For 17 crystals that contain lanthanum, I calculated the densities of states near the Fermi level with LDA, using GPAW 26.7.0. The values are collected below. Before these calculations, the structures were relaxed with a different method, PBEsol. Note that the mean atomic mass column comes from the chemical formula, not from the calculations.

```
crystal    structure  mean atomic mass (u)  DOS within 0.2 eV of the Fermi level (states/eV per atom)
LaAgSb2       P4/nmm                122.58                                                      0.265
LaMn2Ge2      I4/mmm                 78.81                                                      0.656
LaHfCoAu        Amm2                143.33                                                      0.796
La2HgGeO6     P4/mmm                 64.70                                                      0.293
LaMnSi2         Cmcm                 62.50                                                      0.548
KLaZrNbO6      F-43m                 45.81                                                      0.252
La2AlFeO6     P4/mmm                 45.66                                                      0.254
LaPt2GeAs       Pmm2                135.32                                                      0.515
LaTaCoAu        Amm2                143.94                                                      0.868
LaFe2Ge2      I4/mmm                 79.17                                                      0.765
LaB6           Pm-3m                 29.11                                                      0.131
LaPt2GePb       Pmm2                161.78                                                      0.580
LaTi2SbO6         Cm                 45.24                                                      0.132
KLaTa2O6      P4/mmm                 63.59                                                      0.272
CsLaTi2S6      P-6m2                 55.99                                                      0.289
La2NiSiS6     P4/mmm                 55.70                                                      0.325
LaIr2Si2      P4/nmm                115.90                                                      0.602
```

As a rule, though not without exceptions, a higher density of states near the Fermi level goes together with a higher mean atomic mass in this table. Compare LaMnSi2 with LaAgSb2. The density of states near the Fermi level is 0.548 states/eV per atom for LaMnSi2 and 0.265 states/eV per atom for LaAgSb2, so it is higher for LaMnSi2, yet the mean atomic mass of LaMnSi2, 62.50 u, is lower than the 122.58 u of LaAgSb2. The same departure from the tendency appears for LaMn2Ge2 and LaPt2GeAs. Although LaMn2Ge2 has the higher density of states near the Fermi level of the two (0.656 states/eV per atom versus 0.515 states/eV per atom), its mean atomic mass is lower: 78.81 u against 135.32 u. The 5 crystals that contain oxygen have a mean density of states near the Fermi level of 0.241 states/eV per atom, against 0.528 states/eV per atom for the others. The highest density of states near the Fermi level in the table belongs to LaTaCoAu (0.868 states/eV per atom), and the lowest to LaB6 (0.131 states/eV per atom).